For 9 films with (110) faces that contain tellurium, r2SCAN calculations in VASP yield the mean nearest-neighbour distance, minimum direct gap and ionisation energy shown in the table.

| crystal | crystal structure | film | mean nearest-neighbour distance (Å) | minimum direct gap (eV) | ionisation energy (eV) |
|---|---|---|---|---|---|
| HgCdTe2(110) | Pmc2_1 | 4.0 Å | 2.7723 | 1.59 | 5.38 |
| MgTe2(110) | Pa-3 | 9.9 Å | 2.8099 | 1.31 | 5.18 |
| HgTe(110) | – | 7 Å, Te at the surface | 2.8066 | 0.96 | 5.16 |
| PbTe(110) | rock salt | 13.7 Å | 3.0813 | 1.14 | 4.92 |
| Pb2TeSe(110) | P4mm | 9.5 Å | 2.9430 | 0.86 | 4.71 |
| SnTe(110) | rock salt | 9.1 Å | 2.9720 | 0.73 | 4.62 |
| Mg3Te2S(110) | – | 12 Å, S at the surface | 2.6633 | 1.16 | 4.37 |
| Cs2Te3(110) | Cmc2_1 | 20.6 Å | 3.2094 | 0.93 | 4.12 |
| TiRuTe(110) | half-Heusler | 8.6 Å | 2.5130 | 0.40 | 4.10 |

The mean nearest-neighbour distance ranges from 2.5130 Å for TiRuTe(110) up to 3.2094 Å for Cs2Te3(110). Across the table, the minimum direct gap and the mean nearest-neighbour distance vary without a clear connection.